**Formation energy and mean nearest-neighbour distance for a set of crystals of space group P6/mmm that contain molybdenum**

I calculated formation energy and mean nearest-neighbour distance for 8 crystals of space group P6/mmm that contain molybdenum with r2SCAN, using the unnamed plane-wave code. The results are collected in the table below.

```
crystal,formation energy (eV/atom),mean nearest-neighbour distance (Å)
MoO3,-1.9591,1.90
Al2Mo,-0.1747,2.59
ReMoO6,-1.8476,1.87
MoB2,-0.2730,1.96
Ru6MoSi6,-0.2414,2.41
Cu2Mo,0.2707,2.45
Al3Mo4,-0.1587,2.55
Ni6MoSi6,-0.4497,2.36
```

Of all the crystals, Al2Mo has the largest mean nearest-neighbour distance, at 2.59 Å, and ReMoO6 has the smallest, at 1.87 Å. The mean nearest-neighbour distance and the formation energy tend to rise together: a larger mean nearest-neighbour distance usually comes with a higher formation energy. An exception is Al2Mo: its mean nearest-neighbour distance (2.59 Å) is larger than that of Cu2Mo (2.45 Å), yet its formation energy (-0.1747 eV/atom) is lower than that of Cu2Mo (0.2707 eV/atom).